Calculations with PET-MAD-S 1.6 in UPET gave the Young's modulus and volume per atom of 7 crystals that contain arsenic, which are collected in the table below.

```json
[
  {"crystal": "ZnPtAs2 (R3m)", "Young's modulus (GPa)": 32.30, "volume per atom (Å³)": 21.85},
  {"crystal": "KYPt2As2 (Pmm2)", "Young's modulus (GPa)": 53.96, "volume per atom (Å³)": 21.95},
  {"crystal": "GaIn4As3P2 (R3m)", "Young's modulus (GPa)": 75.21, "volume per atom (Å³)": 26.21},
  {"crystal": "Al6Sb3As2P (P31m)", "Young's modulus (GPa)": 82.71, "volume per atom (Å³)": 25.72},
  {"crystal": "GaIn2AsP2 (P3m1)", "Young's modulus (GPa)": 84.02, "volume per atom (Å³)": 24.78},
  {"crystal": "Al4InAs3P2 (R3m)", "Young's modulus (GPa)": 97.37, "volume per atom (Å³)": 22.96},
  {"crystal": "AlBSbAs (Cm)", "Young's modulus (GPa)": 119.00, "volume per atom (Å³)": 20.78}
]
```

No crystal in the table exceeded AlBSbAs in Young's modulus (119.00 GPa), and none fell below ZnPtAs2 (32.30 GPa). Across these crystals, the Young's modulus varied without any evident pattern with respect to the volume per atom. Averaged over the 3 crystals that contain aluminium, the Young's modulus was 99.69 GPa, and over the remaining ones 61.37 GPa.